In the following table, 13 crystals of space group P3m1 are compared by their Drude plasma energy, density of states near the Fermi level, product of resistivity and mean free path and minimum optical phonon frequency, each value calculated with PBEsol in the unnamed code.

| crystal | Drude plasma energy (eV) | DOS within 0.2 eV of the Fermi level (states/eV per atom) | resistivity × mean free path (×10⁻¹⁶ Ω m²) | min. optical phonon at Γ (cm⁻¹) |
|---|---|---|---|---|
| Ga2InAsN2 | 2.348 | 0.12 | 54.170 | 66 |
| Ta2NbVC2 | 2.497 | 0.39 | 31.351 | 81 |
| TiIn2Ag | 3.041 | 0.74 | 20.884 | 26 |
| TaSi2C3 | 2.764 | 0.40 | 19.040 | 84 |
| Al3CoAg | 4.584 | 0.26 | 16.472 | 147 |
| WMoGeC | 4.104 | 0.37 | 15.048 | 157 |
| TaVGe | 3.590 | 0.68 | 14.271 | 121 |
| NbWSiC | 3.893 | 0.66 | 11.892 | 159 |
| TiTaSi | 4.176 | 0.87 | 10.967 | 57 |
| TaWSi | 5.008 | 0.59 | 10.739 | 83 |
| CuAgSn3 | 7.997 | 0.41 | 9.070 | 57 |
| AgRh2Ru | 5.834 | 1.34 | 6.383 | 68 |
| Pt2RhIr | 6.702 | 1.43 | 5.095 | 57 |

In most cases, a crystal with a higher density of states near the Fermi level has a smaller product of resistivity and mean free path. An exception to the tendency is found in TiIn2Ag and CuAgSn3, where the density of states near the Fermi level is higher for TiIn2Ag (0.74 states/eV per atom versus 0.41 states/eV per atom) while the product of resistivity and mean free path of TiIn2Ag is larger (20.884 ×10⁻¹⁶ Ω m² versus 9.070 ×10⁻¹⁶ Ω m²). Likewise, Ta2NbVC2 has a higher density of states near the Fermi level than Al3CoAg (0.39 states/eV per atom versus 0.26 states/eV per atom), while its product of resistivity and mean free path is larger, with 31.351 ×10⁻¹⁶ Ω m² for Ta2NbVC2 against 16.472 ×10⁻¹⁶ Ω m² for Al3CoAg. At one end of the range lies Pt2RhIr, with a density of states near the Fermi level of 1.43 states/eV per atom. At the other lies Ga2InAsN2, with 0.12 states/eV per atom.